# Crystals of three elements compared by mean nearest-neighbour distance, density, maximum zone-centre phonon frequency without LO shift and formation energy

None of the numbers in this table were measured. They are the mean nearest-neighbour distance, density, maximum zone-centre phonon frequency without LO shift and formation energy of 10 crystals of three elements, computed with PET-OMat-S in UPET.

```
crystal             mean nearest-neighbour distance (Å)  density (g/cm³)  max. phonon at Γ, no LO shift (cm⁻¹)  formation energy (eV/atom)
Co2NiSi6 (I4/mmm)                                 2.313            4.943                                386.17                       -0.44
Mn4SiGe3 (R3)                                     2.397            7.341                                377.82                       -0.21
WMoN2 (Pnnm)                                      2.186           12.638                                608.35                       -0.38
ZrWGe2 (P-6m2)                                    2.630            9.276                                257.39                        0.02
ScNi3B2 (P6/mmm)                                  2.201            6.426                                604.33                       -0.50
Sc2GeS4 (I-4m2)                                   2.559            3.299                                308.85                       -1.34
Zr2Pb3Te7 (I4/mmm)                                2.958            6.750                                223.21                       -0.34
NiPd2Sn (P4/mmm)                                  2.789           10.543                                207.87                       -0.37
Si5PbN8 (Pm)                                      1.771            4.695                                980.71                       -0.65
Al3Ni4Sn (Im-3m)                                  2.565            6.942                                307.04                       -0.45
```

On the whole, the mean nearest-neighbour distance and the maximum zone-centre phonon frequency without LO shift move in opposite directions: where the mean nearest-neighbour distance is larger, the maximum zone-centre phonon frequency without LO shift is usually lower. One exception is Zr2Pb3Te7. Its mean nearest-neighbour distance of 2.958 Å is larger than the 2.789 Å of NiPd2Sn, but its maximum zone-centre phonon frequency without LO shift, at 223.21 cm⁻¹, is higher than that of NiPd2Sn, at 207.87 cm⁻¹.